**Calculated shear modulus, elastic constant C11, elastic constant C12 and density of crystals that contain tungsten**

The values in the table come from PET-OMat-S calculations in UPET and give the shear modulus, elastic constant C11, elastic constant C12 and density of 21 crystals that contain tungsten.

```json
[
  {"crystal": "W2TeO9", "structure": "P4/mmm", "shear modulus (GPa)": 130.03, "C11 (GPa)": 567, "C12 (GPa)": 10, "density (g/cm³)": 6.214},
  {"crystal": "CrW2O9", "structure": "P4/mmm", "shear modulus (GPa)": 106.57, "C11 (GPa)": 491, "C12 (GPa)": 20, "density (g/cm³)": 5.556},
  {"crystal": "W5Te8", "structure": "P-3m1", "shear modulus (GPa)": 36.78, "C11 (GPa)": 102, "C12 (GPa)": 36, "density (g/cm³)": 10.174},
  {"crystal": "Cr2WN3", "structure": "P-6m2", "shear modulus (GPa)": 155.79, "C11 (GPa)": 462, "C12 (GPa)": 86, "density (g/cm³)": 10.121},
  {"crystal": "TiTaAlW", "structure": "P4mm", "shear modulus (GPa)": 80.68, "C11 (GPa)": 263, "C12 (GPa)": 135, "density (g/cm³)": 10.976},
  {"crystal": "TiAlWMo", "structure": "P4mm", "shear modulus (GPa)": 78.45, "C11 (GPa)": 267, "C12 (GPa)": 136, "density (g/cm³)": 9.263},
  {"crystal": "WSiGe", "structure": "I4mm", "shear modulus (GPa)": 139.00, "C11 (GPa)": 328, "C12 (GPa)": 137, "density (g/cm³)": 10.846},
  {"crystal": "Ti2Ru3W", "structure": "P4/mmm", "shear modulus (GPa)": 107.25, "C11 (GPa)": 401, "C12 (GPa)": 138, "density (g/cm³)": 10.957},
  {"crystal": "Ti2VMn4W", "structure": "R-3m", "shear modulus (GPa)": 94.38, "C11 (GPa)": 327, "C12 (GPa)": 138, "density (g/cm³)": 8.859},
  {"crystal": "Ta2CoW", "structure": "Heusler", "shear modulus (GPa)": 91.00, "C11 (GPa)": 319, "C12 (GPa)": 149, "density (g/cm³)": 15.841},
  {"crystal": "ZrWN2", "structure": "P-3m1", "shear modulus (GPa)": 194.23, "C11 (GPa)": 480, "C12 (GPa)": 158, "density (g/cm³)": 11.253},
  {"crystal": "VWSi", "structure": "P-62m", "shear modulus (GPa)": 94.38, "C11 (GPa)": 361, "C12 (GPa)": 172, "density (g/cm³)": 10.221},
  {"crystal": "HfW2", "structure": "cubic Laves", "shear modulus (GPa)": 79.79, "C11 (GPa)": 292, "C12 (GPa)": 173, "density (g/cm³)": 16.422},
  {"crystal": "TaNb2W5", "structure": "I4/mmm", "shear modulus (GPa)": 83.30, "C11 (GPa)": 382, "C12 (GPa)": 181, "density (g/cm³)": 15.841},
  {"crystal": "ZrW3N4", "structure": "P3m1", "shear modulus (GPa)": 44.17, "C11 (GPa)": 269, "C12 (GPa)": 188, "density (g/cm³)": 11.404},
  {"crystal": "FeW3", "structure": "R-3m", "shear modulus (GPa)": 114.63, "C11 (GPa)": 428, "C12 (GPa)": 191, "density (g/cm³)": 16.609},
  {"crystal": "Fe5W3", "structure": "Im-3m", "shear modulus (GPa)": 56.61, "C11 (GPa)": 241, "C12 (GPa)": 199, "density (g/cm³)": 13.219},
  {"crystal": "W3SiC4", "structure": "P-43m", "shear modulus (GPa)": 44.68, "C11 (GPa)": 283, "C12 (GPa)": 211, "density (g/cm³)": 10.478},
  {"crystal": "CoW2Si", "structure": "F-43m", "shear modulus (GPa)": 55.65, "C11 (GPa)": 290, "C12 (GPa)": 220, "density (g/cm³)": 13.521},
  {"crystal": "PdPtW6", "structure": "P4/mmm", "shear modulus (GPa)": 98.45, "C11 (GPa)": 314, "C12 (GPa)": 225, "density (g/cm³)": 18.387},
  {"crystal": "NiW3", "structure": "Cu3Au type", "shear modulus (GPa)": 62.99, "C11 (GPa)": 301, "C12 (GPa)": 273, "density (g/cm³)": 17.027}
]
```

- On the whole, the shear modulus rises with the elastic constant C11, with some exceptions.
- An exception is CrW2O9: its elastic constant C11 of 491 GPa is higher than that of WSiGe (328 GPa), while its shear modulus of 106.57 GPa is lower than that of WSiGe (139.00 GPa).
- TaNb2W5 and PdPtW6 form a further exception: TaNb2W5 has the higher elastic constant C11 (382 GPa against 314 GPa), yet its shear modulus of 83.30 GPa is lower than the 98.45 GPa of PdPtW6.
- The shear modulus ranges from 36.78 GPa for W5Te8 to 194.23 GPa for ZrWN2.
- Averaged over the 3 crystals that contain nitrogen, the shear modulus is 131.40 GPa, compared with 86.37 GPa for the rest.